Each row of the table is one of 9 crystals that contain selenium, with its mean nearest-neighbour distance, density and minimum direct gap as obtained from PBE+D3(BJ) calculations in VASP.

```
crystal      structure  mean nearest-neighbour distance (Å)  density (g/cm³)  minimum direct gap (eV)
SeS2                C2                               2.1341              3.3                     1.61
TiSn2Se2S4       P-3m1                               2.5647              4.8                     0.28
SiSe2        CdI2 type                               2.4665              4.9                     1.12
In2Se3            Pnma                               2.6113              5.2                     0.85
Cd3Te2Se          P3m1                               2.7345              5.7                     0.31
Hf2Sn2Se5S3         Cm                               2.6162              6.2                     0.97
Sb4Te4SeS           Cm                               2.8992              6.3                     0.26
ZrHfSnSe6         P3m1                               2.6919              6.4                     0.89
Hf3SnSe8         P-3m1                               2.6769              7.2                     0.96
```

Of the crystals in the table, Hf3SnSe8 has the highest density, at 7.2 g/cm³, and SeS2 has the lowest, at 3.3 g/cm³. Across most of the table, the crystals with a larger mean nearest-neighbour distance are also the ones with a higher density. Hf3SnSe8 and Cd3Te2Se are one counterexample. The mean nearest-neighbour distance of Cd3Te2Se (2.7345 Å) is larger than that of Hf3SnSe8 (2.6769 Å), but the density of Cd3Te2Se (5.7 g/cm³) is lower than that of Hf3SnSe8 (7.2 g/cm³).